### Table of minimum direct gaps: crystals that contain sodium

This table collects 12 crystals that contain sodium. Their minimum direct gaps were calculated with VASP 6.6.1 at the HSE06 level. We started from structures that had been relaxed with PBEsol. The mean atomic mass column needs no calculation of its own, since the formula fixes it.

| crystal | structure | mean atomic mass (u) | minimum direct gap (eV) |
|---|---|---|---|
| NaLi3H8N4 | C2 | 6.74 | 4.3 |
| NaHO | P2_1/m | 13.33 | 4.8 |
| NaHS | Pmc2_1 | 18.69 | 4.3 |
| NaNbO3 | cubic perovskite | 32.78 | 3.8 |
| NaLiLa2Ti4O12 | P1 | 34.56 | 3.8 |
| Na3SbS4 | I-43m | 39.87 | 3.0 |
| Na2HfMoO6 | R3 | 41.64 | 3.1 |
| NaCuI2O6 | Pc | 43.63 | 2.3 |
| NaAs | P2_12_12_1 | 48.96 | 1.3 |
| Cs2NaSbCl6 | Fm-3m | 62.33 | 4.1 |
| NaYSe2 | R-3m | 67.46 | 3.7 |
| NaSr2SiI | P4mm | 70.64 | 0.3 |

Among the crystals in the table, NaHO has the largest minimum direct gap at 4.8 eV, and NaSr2SiI has the smallest at 0.3 eV. Looking at mean atomic mass and minimum direct gap side by side, most crystals with a higher mean atomic mass show a smaller minimum direct gap. An example that goes the other way: the mean atomic mass of Cs2NaSbCl6 (62.33 u) is higher than that of Na3SbS4 (39.87 u), and still Cs2NaSbCl6 has a larger minimum direct gap, 4.1 eV compared with 3.0 eV. The mean minimum direct gap is 4.5 eV for the 3 crystals that contain hydrogen and 2.8 eV for all the others.